Films that contain bromine, calculated ionisation energy, minimum direct gap and electron affinity

For 6 films that contain bromine, Quantum ESPRESSO 7.5 calculations at the WC level give the ionisation energy, minimum direct gap and electron affinity shown below. All crystal structures had first been relaxed with PBEsol.

```json
[
  {"crystal": "Tl3IBr2(11-20)", "crystal structure": "P-6m2", "film": "9.1 Å", "ionisation energy (eV)": 5.14, "minimum direct gap (eV)": 2.291, "electron affinity (eV)": 2.845},
  {"crystal": "In2IBr(010)", "crystal structure": "Amm2", "film": "9.3 Å", "ionisation energy (eV)": 5.00, "minimum direct gap (eV)": 1.350, "electron affinity (eV)": 3.647},
  {"crystal": "Cs2PtBr6(110)", "crystal structure": "–", "film": "8 Å, Br at the surface", "ionisation energy (eV)": 6.36, "minimum direct gap (eV)": 1.644, "electron affinity (eV)": 4.720},
  {"crystal": "Cs2PtI2Br4(110)", "crystal structure": "–", "film": "8 Å, I at the surface", "ionisation energy (eV)": 5.63, "minimum direct gap (eV)": 0.915, "electron affinity (eV)": 4.738},
  {"crystal": "SiGe2Br(001)", "crystal structure": "–", "film": "10 Å, H-capped, Br at the surface", "ionisation energy (eV)": 5.36, "minimum direct gap (eV)": 0.588, "electron affinity (eV)": 4.768},
  {"crystal": "Ge3Br(111)", "crystal structure": "–", "film": "10 Å, H-capped, Br at the surface", "ionisation energy (eV)": 5.40, "minimum direct gap (eV)": 0.237, "electron affinity (eV)": 5.163}
]
```

By and large, the crystals with the larger minimum direct gap are those with the smaller electron affinity. Compare Cs2PtBr6(110) with In2IBr(010). With 1.644 eV, Cs2PtBr6(110) has the larger minimum direct gap (against 1.350 eV), yet its electron affinity of 4.720 eV is larger than the 3.647 eV of In2IBr(010).

The largest minimum direct gap belongs to Tl3IBr2(11-20) (2.291 eV), the smallest to Ge3Br(111) (0.237 eV). Mean minimum direct gap: 1.519 eV for the 3 crystals that contain iodine, 0.823 eV for the rest.